Calculations with PBEsol in Quantum ESPRESSO were carried out for 12 crystals with the spinel structure, and the resulting density, lattice parameter a and band gap are collected in the table. The column with the mean atomic mass is derived from the formula, not from the calculated results.

```
crystal   density (g/cm³)  a (Å)  band gap (eV)  mean atomic mass (u)
Ni2AgTe4              7.4  10.99          0.000                   105
Ni2CuTe4              7.4  10.73          0.000                    99
PdRh2O4               7.6   8.68          0.000                    54
CrIn2O4               6.3   8.98          0.000                    49
FeCo2S4               5.2   9.14          0.000                    43
CrNi2S4               4.8   9.36          0.000                    43
Li2WO4                5.8   8.43          4.709                    37
Ti2MnO4               4.7   8.46          0.000                    31
MgNi2O4               5.0   8.19          0.000                    29
Mg2SiS4               2.6  10.13          1.160                    29
NaV2O4                4.1   8.51          0.000                    27
Na2LiF4               2.3   9.01          0.000                    18
```

Of all entries, PdRh2O4 has the highest density, at 7.6 g/cm³, while Na2LiF4 has the lowest density, at 2.3 g/cm³. On the whole, density increases along with mean atomic mass: where the mean atomic mass is higher, the density is usually higher too. A counterexample is given by Ni2AgTe4 and PdRh2O4. Although Ni2AgTe4 has the higher mean atomic mass (105 u against 54 u), a lower density is obtained for it (7.4 g/cm³ against 7.6 g/cm³). For Ni2AgTe4, the mean atomic mass is higher than for PdRh2O4, yet the density is lower. This follows from the volumes per atom, 23.7 Å³ for Ni2AgTe4 against 11.7 Å³ for PdRh2O4: density is mean atomic mass divided by volume per atom, and the volume ratio exceeds the mass ratio. As is usual for PBEsol, the calculated band gaps are expected to be smaller than measured gaps.